Crystals that contain barium, calculated minimum direct gaps

The following minimum direct gaps values were obtained from VASP 6.6.1 calculations with G0W0@PBEsol. The set comprised 14 crystals that contain barium. Before these calculations, all structures were relaxed with PBE. The mean atomic mass was not a result of the calculations. It followed from the chemical formula.

```
crystal,minimum direct gap (eV),mean atomic mass (u)
BaMg2Sb2 (P-3m1),2.088,85.9
BaMg2P2 (P-3m1),2.516,49.6
BaMgSe2 (R-3m),2.943,79.9
BaSrTi2O6 (P4/mmm),3.256,41.7
Ba2YBiO6 (Fm-3m),3.452,66.9
BaTiSO2 (Pm),3.452,49.9
Ba2ZrTiO6 (P4/mmm),3.798,51.0
Ba2HfTiO6 (P4mm),4.181,59.7
BaSrZrTiO6 (Pmm2),4.198,46.0
Ba2LaNbO6 (C2/m),4.593,60.2
BaTiO3 (R3m),4.695,46.6
Ba2ZrSnO6 (P4/mmm),4.838,58.1
BaZrO3 (cubic perovskite),4.914,55.3
BaPbF4 (R-3m),7.186,70.1
```

Sorting the entries by minimum direct gap did not bring any order into the mean atomic mass. Of the entries, 3 contain magnesium. Their mean minimum direct gap was 2.516 eV, against 4.415 eV for the others.